# Computed minimum direct gap and effective electron mass for a set of crystals of four elements

What follows is a table of minimum direct gap and effective electron mass for 9 crystals of four elements, computed with Quantum ESPRESSO at the LDA level. The crystal structures used here had already been relaxed with PBEsol before these calculations were run. The mean atomic mass listed here follows from the formula and is therefore independent of the calculations.

```
crystal     structure  mean atomic mass (u)  minimum direct gap (eV)  electron mass (mₑ)
Y2ScBiO6           R3                  52.8                    3.197               3.949
BaSrHf2O6       I-42m                  67.8                    3.928               0.645
CaLa2HfO6      P2_1/c                  59.2                    4.521               1.872
Y3Al2InN6        P3m1                  43.3                    1.228               0.224
Tl2Au2SnS4       Ibam                 116.6                    1.063               0.376
BaSrZr2O6       I-42m                  50.3                    3.518               0.706
Zr2CdHgS6         R32                  68.8                    1.090               0.382
SiGeN2O            Cm                  28.9                    3.513               0.465
BaZrAl2O6      P2_1/m                  37.9                    2.574               0.675
```

Among the crystals listed, the largest minimum direct gap belongs to CaLa2HfO6 (4.521 eV) and the smallest minimum direct gap to Tl2Au2SnS4 (1.063 eV). The effective electron masses and minimum direct gaps in the table broadly rise together, so that a crystal with a larger effective electron mass usually also has a larger minimum direct gap. One departure from this trend is Y2ScBiO6: its effective electron mass of 3.949 mₑ is larger than that of BaSrHf2O6 (0.645 mₑ), yet its minimum direct gap, 3.197 eV, is smaller than the 3.928 eV of BaSrHf2O6. For the 6 crystals that contain oxygen, the mean minimum direct gap comes to 3.542 eV, against 1.127 eV for the other entries.